# Computed ionisation energy, minimum direct gap and surface energy of selected films that contain fluorine

The table below gives the ionisation energy, minimum direct gap and surface energy of 10 films that contain fluorine. All values were calculated with r2SCAN in VASP.

<table>
<tr><th>crystal</th><th>crystal structure</th><th>film</th><th>ionisation energy (eV)</th><th>minimum direct gap (eV)</th><th>surface energy (J/m²)</th></tr>
<tr><td>MgF2(001)</td><td>Pa-3</td><td>4.9 Å</td><td>8.730</td><td>6.753</td><td>0.9</td></tr>
<tr><td>CsKF2(110)</td><td>P4/mmm</td><td>8.6 Å</td><td>5.532</td><td>5.170</td><td>0.1</td></tr>
<tr><td>RbNaF2(110)</td><td>P4/mmm</td><td>5.3 Å</td><td>5.714</td><td>5.191</td><td>0.1</td></tr>
<tr><td>BaCdAsF(100)</td><td>P4/nmm</td><td>8.8 Å</td><td>3.586</td><td>1.252</td><td>0.7</td></tr>
<tr><td>K2TiF6(10-10)</td><td>P-3m1</td><td>19.8 Å</td><td>7.836</td><td>5.468</td><td>0.2</td></tr>
<tr><td>LuF3(11-20)</td><td>P-3m1</td><td>3.9 Å</td><td>9.189</td><td>7.345</td><td>0.3</td></tr>
<tr><td>BeF2(0001)</td><td>P3_121</td><td>10.6 Å</td><td>10.157</td><td>7.980</td><td>1.0</td></tr>
<tr><td>Rb2SiF6(110)</td><td>Fm-3m</td><td>9.1 Å</td><td>8.519</td><td>7.631</td><td>0.2</td></tr>
<tr><td>CaClF(11-20)</td><td>P6_3/mmc</td><td>7.9 Å</td><td>7.349</td><td>6.167</td><td>0.6</td></tr>
<tr><td>LaSeF(11-20)</td><td>P6_3/mmc</td><td>8.4 Å</td><td>5.205</td><td>2.475</td><td>0.8</td></tr>
</table>

- Of the crystals in the table, BeF2(0001) has the highest ionisation energy (10.157 eV) and BaCdAsF(100) the lowest (3.586 eV).
- On the whole, a larger minimum direct gap goes together with a higher ionisation energy in this table.
- The tendency does not hold for Rb2SiF6(110) and MgF2(001). With 7.631 eV against 6.753 eV, Rb2SiF6(110) has the larger minimum direct gap, but with 8.519 eV against 8.730 eV, its ionisation energy is lower.